# Table of computed band gap on the k-point mesh and net spin moment per atom for crystals of space group R-3m

Listed below are 15 crystals of space group R-3m together with their band gap on the k-point mesh and net spin moment per atom. These quantities were computed with PBE+U, and the calculations were run in VASP. Gaps under 0.1 eV are given as zero.

| crystal | gap on the k-point mesh (eV) | net moment per atom (μB) |
|---|---|---|
| Gd4Rh9Si5 | 0.0 | 1.586 |
| Eu2Fe12Co5 | 0.0 | 1.268 |
| Na4Fe3NiO8 | 0.0 | 1.000 |
| Mn3NiCu2O8 | 0.0 | 0.786 |
| Na2TaCr3O8 | 2.6 | 0.643 |
| Cd2FeNi3O8 | 0.0 | 0.571 |
| K2LiCr3F12 | 3.2 | 0.500 |
| RbCo2O3 | 0.2 | 0.333 |
| Cs2RbNiF6 | 2.6 | 0.300 |
| VFe2Ni3O8 | 1.4 | 0.214 |
| K4CaFe3F12 | 3.3 | 0.200 |
| Li2Co3BiO8 | 1.1 | 0.000 |
| Sr3V2O8 | 3.7 | 0.000 |
| SrNiC2O6 | 3.4 | 0.000 |
| KVTl6O6 | 0.5 | 0.000 |

Taken as a group, the 3 crystals that contain fluorine reach a mean band gap on the k-point mesh of 3.0 eV. The mean for the rest of the table is 1.1 eV. The table shows a tendency for the band gap on the k-point mesh to decrease as the net spin moment per atom increases, such that crystals with a larger net spin moment per atom mostly have a smaller band gap on the k-point mesh. One deviation concerns K2LiCr3F12 and KVTl6O6. The net spin moment per atom is larger for K2LiCr3F12, at 0.500 μB against 0.000 μB, but the band gap on the k-point mesh of K2LiCr3F12, 3.2 eV, is larger than that of KVTl6O6, 0.5 eV. Computations of this nature leave open whether every one of these crystals can be produced, and a number of them remain theoretical.